Films that contain indium compared by minimum direct gap, ionisation energy and electron affinity

Listed are 14 films that contain indium together with their minimum direct gap, ionisation energy and electron affinity. The values were calculated in VASP with PBE+D3(BJ). The calculations start from structures that had already been relaxed at the PBEsol level.

```
crystal             crystal structure                     film  minimum direct gap (eV)  ionisation energy (eV)  electron affinity (eV)
In2AsN(110)                         –    9 Å, N at the surface                     0.17                    4.79                    4.62
InCuO2(11-20)                    R-3m                    9.9 Å                     0.31                    4.53                    4.22
In5Sb2As3(110)                      –  11 Å, Sb at the surface                     0.45                    4.43                    3.99
In2SbAs(110)                        –   9 Å, Sb at the surface                     0.65                    4.42                    3.77
InAs(110)                 zinc blende                   10.7 Å                     0.67                    4.83                    4.16
Ga3InP4(010)                       Cm                    5.9 Å                     0.69                    5.31                    4.86
In2AsP(110)                         –    9 Å, P at the surface                     0.93                    5.09                    4.16
InTe(010)                        C2/m                    4.5 Å                     0.99                    5.09                    4.30
In4SbPN2(100)                       –   8 Å, Sb at the surface                     1.01                    5.02                    4.01
Ga2In3As2P3(11-20)                R3m                    8.2 Å                     1.27                    5.10                    3.90
AlInAsP(11-20)                   P3m1                    6.1 Å                     1.42                    5.45                    4.36
GaInSbAs(11-20)                   R3m                    4.3 Å                     1.50                    4.92                    3.70
Al2InP3(11-20)                   P3m1                    7.9 Å                     1.59                    5.59                    4.19
AlIn2As3(100)                    Imm2                    4.2 Å                     1.73                    5.23                    3.58
```

At the upper end of the minimum direct gap values stands AlIn2As3(100), with 1.73 eV. At the lower end stands In2AsN(110), with 0.17 eV. Taken as a whole, the data suggest that a higher ionisation energy is usually accompanied by a larger minimum direct gap. Ga3InP4(010) and GaInSbAs(11-20) illustrate that the relation is not strict: Ga3InP4(010) has the higher ionisation energy of the two (5.31 eV against 4.92 eV), yet the smaller minimum direct gap (0.69 eV against 1.50 eV). Separating the 3 crystals that contain aluminium from the others gives mean minimum direct gap values of 1.58 eV and 0.79 eV respectively.